**Crystals of space group Imma: maximum zone-centre phonon frequency without LO shift, density and lattice parameter a**

With r2SCAN in the unnamed code, the maximum zone-centre phonon frequency without LO shift, density and lattice parameter a were calculated for 13 crystals of space group Imma. The table collects the results. No calculation is needed for the mean atomic mass, which follows from the formula alone.

| crystal | mean atomic mass (u) | max. phonon at Γ, no LO shift (cm⁻¹) | density (g/cm³) | a (Å) |
|---|---|---|---|---|
| HfSnTe4 | 135 | 169 | 6.69 | 7.97 |
| GaInCdO4 | 52 | 650 | 6.79 | 6.16 |
| Mg2SnO4 | 33 | 656 | 4.76 | 6.05 |
| SiO2 | 20 | 1260 | 1.79 | 5.25 |
| PtSnSe4 | 105 | 230 | 6.82 | 7.50 |
| HfSnS4 | 71 | 336 | 4.99 | 7.31 |
| InGaZnO4 | 45 | 647 | 6.47 | 6.03 |
| Si2GeN4 | 26 | 930 | 4.99 | 5.57 |
| Cd2SnO4 | 58 | 615 | 6.90 | 6.41 |
| Zn2SnO4 | 45 | 648 | 6.42 | 6.00 |
| Ca2SnO4 | 38 | 610 | 4.26 | 6.47 |
| HfSnSe4 | 102 | 226 | 6.32 | 7.58 |
| PtSnS4 | 74 | 345 | 5.50 | 7.15 |

At the top end of the maximum zone-centre phonon frequency without LO shift range stands SiO2 with 1260 cm⁻¹. The bottom end is HfSnTe4 with 169 cm⁻¹. Across the table, a lower maximum zone-centre phonon frequency without LO shift is mostly found in crystals whose lattice parameter a is larger.

One exception is GaInCdO4: its lattice parameter a is larger than that of InGaZnO4 (6.16 Å against 6.03 Å), yet its maximum zone-centre phonon frequency without LO shift is higher, at 650 cm⁻¹ against 647 cm⁻¹. Mg2SnO4 and Zn2SnO4 form a further exception. The lattice parameter a of Mg2SnO4, 6.05 Å, is larger than the 6.00 Å of Zn2SnO4, whereas the maximum zone-centre phonon frequency without LO shift of Mg2SnO4, 656 cm⁻¹, is higher than the 648 cm⁻¹ of Zn2SnO4. Along HfSnS4 336 cm⁻¹, HfSnSe4 226 cm⁻¹, HfSnTe4 169 cm⁻¹, where one element moves down its group of the periodic table, the maximum zone-centre phonon frequency without LO shift goes down at every step.